The table lists maximum zone-centre phonon frequency without LO shift, mean nearest-neighbour distance and minimum optical phonon frequency for 8 crystals that contain silver, all calculated with PET-OMAD-S in UPET.

```
crystal           max. phonon at Γ, no LO shift (cm⁻¹)  mean nearest-neighbour distance (Å)  min. optical phonon at Γ (cm⁻¹)
AgAu2Sn (Cmcm)                                     155                                 2.86                               11
CaAgGe (P-62m)                                     218                                 2.81                               75
Ag2PdSn (Pmmn)                                     180                                 2.79                               55
AgPd2Sn (F-43m)                                    178                                 2.77                              124
Ca2AgPd2 (Immm)                                    220                                 2.77                               64
Li5AgTe3 (P-62m)                                   424                                 2.73                              -47
LiIn2AgSe4 (I-4)                                   336                                 2.56                               43
ZnAg2SnS4 (I-4)                                    332                                 2.38                               34
```

- Where the maximum zone-centre phonon frequency without LO shift is higher, the mean nearest-neighbour distance tends to be smaller.
- Against the trend, CaAgGe has a mean nearest-neighbour distance of 2.81 Å, larger than the 2.77 Å of AgPd2Sn, even though its maximum zone-centre phonon frequency without LO shift of 218 cm⁻¹ is higher than the 178 cm⁻¹ of AgPd2Sn.
- AgAu2Sn has the largest mean nearest-neighbour distance, at 2.86 Å. ZnAg2SnS4 has the smallest, at 2.38 Å.

Any negative frequency in the table above is an imaginary mode, so the structure is not stable as it stands.